This report covers 11 crystals of space group R3m that contain sulfur. Their mean nearest-neighbour distance, elastic constant C11 and Debye temperature were obtained from PBE calculations carried out in VASP 6.6.1 and are given in the following table.

```
crystal     mean nearest-neighbour distance (Å)  C11 (GPa)  elastic Debye temperature (K)
NaAsSeS                                  2.7137         93                          304.2
Ge4Te3S                                  2.6679         78                          213.6
CdHgS2                                   2.5789         81                          188.5
Zn4CdTeS4                                2.4066         92                          276.4
NaBiSeS                                  2.9127         78                          224.4
CuSbSO                                   2.2693        147                          248.8
ZnHgS2                                   2.4169         87                          225.3
ZnCd3Se3S                                2.5083         79                          207.0
CrAgS2                                   2.4124        115                          301.4
NaSbSeS                                  2.8554         82                          263.4
MgZn2Cd2S5                               2.4339         87                          277.6
```

In general, the higher the Debye temperature, the higher the elastic constant C11, with some exceptions. This does not hold for MgZn2Cd2S5 and CuSbSO. The Debye temperature is 277.6 K for MgZn2Cd2S5 and 248.8 K for CuSbSO, while the elastic constant C11 is 87 GPa and 147 GPa, so the elastic constant C11 of MgZn2Cd2S5 is lower. For the series NaAsSeS 93 GPa, NaSbSeS 82 GPa, NaBiSeS 78 GPa, which changes one element down a group, the elastic constant C11 diminishes at each step without interruption.